# Crystals of space group Cmc2_1: effective electron mass and band gap

Here we look at 6 crystals of space group Cmc2_1. Their effective electron mass and band gap were calculated with SCAN, using VASP, and are collected in the table. The atomic positions and cell shapes come from an earlier relaxation with rev-vdW-DF2.

```
crystal  electron mass (mₑ)  band gap (eV)
GeSnSe2                 0.2           0.33
GeSnS2                  0.3           0.98
GeSnO2                  0.4           1.76
BrF3                    1.4           2.34
IF3                     2.7           2.11
ClF3                    3.8           3.00
```

If we order the crystals by band gap, the effective electron mass mostly increases along the list as well. A case that runs against it is BrF3, whose band gap of 2.34 eV exceeds the 2.11 eV of IF3, while its effective electron mass of 1.4 mₑ is smaller than the value for IF3, 2.7 mₑ.